**Calculated band gaps of crystals of three elements**

For 13 crystals of three elements, the band gaps were calculated with HSE03 using VASP 6.6.1, and the results are collected below. Before the property calculations, each structure was relaxed with PBEsol. Mean atomic masses follow directly from the formulas and are not calculation results.

```
crystal   structure  mean atomic mass (u)  band gap (eV)
GaAlN2        P-4m2                    31           3.94
Al2SbAs         R3m                    63           1.02
Zr4Cr3N7       C2/m                    44           0.00
K4BrCl3       Pm-3m                    43           6.01
Ca3PbO        Pm-3m                    69           0.24
Al3InO6         R-3                    29           5.32
AlInO3          R3c                    38           3.82
InAsO4       P3_121                    42           3.95
MgZn3O4        P3m1                    36           2.66
YAl3O6          R-3                    27           6.48
ZnCd3P8        C222                    54           1.37
ZnCdSe2        P3m1                    84           1.60
BeAuSb       P6_3mc                   109           0.00
```

Averaged over the 5 crystals that contain aluminium, the band gap is 4.12 eV, against 1.98 eV for the rest. In most cases, the higher the mean atomic mass, the smaller the band gap. The trend does not hold for ZnCdSe2 and Zr4Cr3N7, among others: ZnCdSe2 has the higher mean atomic mass of the two (84 u against 44 u) but a larger band gap (1.60 eV against 0.00 eV). The same kind of exception is seen for K4BrCl3 relative to GaAlN2. The mean atomic mass of K4BrCl3 is higher at 43 u versus 31 u, yet its band gap of 6.01 eV is larger than the 3.94 eV found for GaAlN2.